We collect here the minimum direct gap, surface energy and ionisation energy of 8 films that contain silver. Each value was computed with r2SCAN using VASP.

<table>
<tr><th>crystal</th><th>crystal structure</th><th>film</th><th>minimum direct gap (eV)</th><th>surface energy (J/m²)</th><th>ionisation energy (eV)</th></tr>
<tr><td>AgCl(001)</td><td>rock salt</td><td>16.6 Å</td><td>2.7</td><td>0.227</td><td>5.7</td></tr>
<tr><td>AgReO4(001)</td><td>I4_1/a</td><td>11.3 Å</td><td>2.3</td><td>0.282</td><td>7.3</td></tr>
<tr><td>AgInTe2(110)</td><td>I-42d</td><td>6.8 Å</td><td>1.5</td><td>0.282</td><td>5.5</td></tr>
<tr><td>Ag2SO4(010)</td><td>Fddd</td><td>5.7 Å</td><td>1.9</td><td>0.362</td><td>6.6</td></tr>
<tr><td>Ag2HgGeSe4(100)</td><td>I-42m</td><td>11.8 Å</td><td>1.1</td><td>0.385</td><td>6.1</td></tr>
<tr><td>Ag2O(111)</td><td>Pn-3m</td><td>8.1 Å</td><td>0.7</td><td>0.658</td><td>5.2</td></tr>
<tr><td>GaAgO2(11-20)</td><td>R-3m</td><td>9.0 Å</td><td>1.1</td><td>1.110</td><td>5.4</td></tr>
<tr><td>Zn2AgBO4(100)</td><td>I-42m</td><td>7.1 Å</td><td>1.1</td><td>1.549</td><td>6.7</td></tr>
</table>

Crystals with a larger minimum direct gap tend to have a lower surface energy. Zn2AgBO4(100) runs against this tendency when compared with Ag2O(111). Its minimum direct gap is larger, with 1.1 eV as opposed to 0.7 eV. Its surface energy, however, is higher, with 1.549 J/m² as opposed to 0.658 J/m². Crystals that contain oxygen number 5 in this table. Their mean surface energy is 0.792 J/m², compared with 0.298 J/m² for the others.